The table gives density of states near the Fermi level, distance to the site's neighbours and change in volume per atom for 7 point defects in crystals that contain platinum, calculated with r2SCAN in the unnamed code.

| crystal | crystal structure | defect | DOS within 0.4 eV of the Fermi level (states/eV per atom) | mean distance to neighbours (Å) | change in volume (%) |
|---|---|---|---|---|---|
| Al6Ni2CuPt | P3m1 | Sn-doped, cell of 30 atoms | 0.2 | 2.544 | 1.692 |
| PtTeSe | P3m1 | In-doped, cell of 27 atoms | 0.2 | 2.832 | 3.618 |
| Pt8Si5Ge3 | Cm | 6.67% As | 0.3 | 2.696 | 0.761 |
| Pt2Si | I4/mmm | Ag-doped, cell of 24 atoms | 0.3 | 2.731 | 0.949 |
| PtSi | Pnma | 6.25% Zr | 0.3 | 2.767 | 1.426 |
| In2Pt | antifluorite | Ge-doped, cell of 24 atoms | 0.4 | 2.651 | -1.122 |
| ThPt2 | cubic Laves | Lu-doped, cell of 24 atoms | 0.6 | 3.237 | -1.055 |

Of all entries, In-doped PtTeSe has the largest change in volume per atom (3.618 %) and Ge-doped In2Pt the smallest (-1.122 %). As a rule, though not in every case, the crystals with a higher density of states near the Fermi level have a smaller change in volume per atom. The tendency fails for Lu-doped ThPt2 and Ge-doped In2Pt: density of states near the Fermi level 0.6 states/eV per atom against 0.4 states/eV per atom, change in volume per atom -1.055 % against -1.122 %. The crystal with the higher density of states near the Fermi level, Lu-doped ThPt2, has the larger change in volume per atom.